Density of states near the Fermi level, density and mean nearest-neighbour distance of 6 crystals that contain tellurium, from PW91 calculations in SIESTA. Mean atomic mass comes from the formula alone.

| crystal | structure | DOS within 0.2 eV of the Fermi level (states/eV per atom) | density (g/cm³) | mean nearest-neighbour distance (Å) | mean atomic mass (u) |
|---|---|---|---|---|---|
| IrTe2 | C2/m | 0.25 | 9.911 | 2.669 | 149.14 |
| In2TeN | R-3m | 0.41 | 7.168 | 2.669 | 92.81 |
| Ti2P4Te | P-6m2 | 0.51 | 3.287 | 2.429 | 49.60 |
| InTe2 | P-3m1 | 0.60 | 6.496 | 3.042 | 123.34 |
| Cu2AuAsTe4 | P-42m | 0.62 | 6.494 | 2.621 | 113.67 |
| Ba2CuTe3 | P-6 | 0.96 | 4.074 | 2.834 | 120.17 |

On the whole, the higher the density, the lower the density of states near the Fermi level. Against the trend, Cu2AuAsTe4 has a higher density than Ti2P4Te, 6.494 g/cm³ against 3.287 g/cm³, while its density of states near the Fermi level of 0.62 states/eV per atom is higher than the 0.51 states/eV per atom of Ti2P4Te. Density of states near the Fermi level ranges from 0.25 states/eV per atom for IrTe2 to 0.96 states/eV per atom for Ba2CuTe3.